## Nitrogen-doped crystals: maximum gap near the Fermi level and substitution energy

For 6 nitrogen-doped crystals, the maximum gap near the Fermi level and substitution energy were calculated with PBE using Quantum ESPRESSO and are given below.

| crystal | crystal structure | defect | max. gap near the Fermi level (eV) | substitution energy (eV) |
|---|---|---|---|---|
| C | diamond | N-doped, cell of 54 atoms | 3.16 | 4.44 |
| HfC | P6_3mc | N-doped, cell of 32 atoms | 0.78 | -2.42 |
| SiC | P6_3mc | N-doped, cell of 32 atoms | 1.76 | 0.17 |
| Mg2Zn3O5 | C2/m | N-doped, cell of 30 atoms | 1.46 | 4.85 |
| Sr2HfTiO6 | I4/m | N-doped, cell of 30 atoms | 1.97 | 5.35 |
| MgO | I4/mmm | N-doped, −1.2% biaxial strain in the (001) plane, cell of 32 atoms | 3.59 | 5.97 |

With 5.97 eV, the substitution energy of N-doped MgO is the highest in the table. That of N-doped HfC, -2.42 eV, is the lowest. As a rule, crystals whose substitution energy is higher also have a larger maximum gap near the Fermi level.

An exception is formed by N-doped Mg2Zn3O5 and N-doped C: N-doped Mg2Zn3O5 has the higher substitution energy (4.85 eV against 4.44 eV), yet its maximum gap near the Fermi level is smaller (1.46 eV against 3.16 eV). The 3 crystals that contain oxygen have a mean substitution energy of 5.39 eV, against 0.73 eV for the remaining ones.